# The volume per atom, maximum atomic spin moment and density of states near the Fermi level of crystals of three elements

The following table holds results for 8 crystals of three elements, namely their volume per atom, maximum atomic spin moment and density of states near the Fermi level. These were computed with WC in GPAW. The mean atomic mass is taken from the formula of each crystal and does not come from the calculations.

| crystal | structure | volume per atom (Å³) | max. spin moment of an atom (μB) | mean atomic mass (u) | DOS within 0.2 eV of the Fermi level (states/eV per atom) |
|---|---|---|---|---|---|
| LaCrGe3 | P6_3/mmc | 18.5 | 1.342 | 81.8 | 0.348 |
| YCrGe3 | P6_3/mmc | 17.5 | 1.385 | 71.8 | 0.354 |
| TiCuMo | half-Heusler | 17.3 | 1.005 | 69.1 | 1.401 |
| VNiSi | half-Heusler | 13.4 | 0.728 | 45.9 | 1.332 |
| InFe6Si | R-3m | 11.9 | 2.405 | 59.7 | 0.819 |
| SrRuO3 | cubic perovskite | 11.9 | 0.856 | 47.3 | 0.639 |
| GaCo3N | Pm-3m | 10.2 | 0.797 | 52.1 | 0.665 |
| ZnCo3C | Pm-3m | 10.1 | 0.373 | 50.8 | 0.756 |

The largest maximum atomic spin moment in the table belongs to InFe6Si (2.405 μB), and the smallest to ZnCo3C (0.373 μB). Across most of the table, the crystals with a larger maximum atomic spin moment are also the ones with a higher mean atomic mass. This does not hold for InFe6Si and LaCrGe3. Although InFe6Si has the larger maximum atomic spin moment of the two (2.405 μB against 1.342 μB), its mean atomic mass is lower, at 59.7 u against 81.8 u.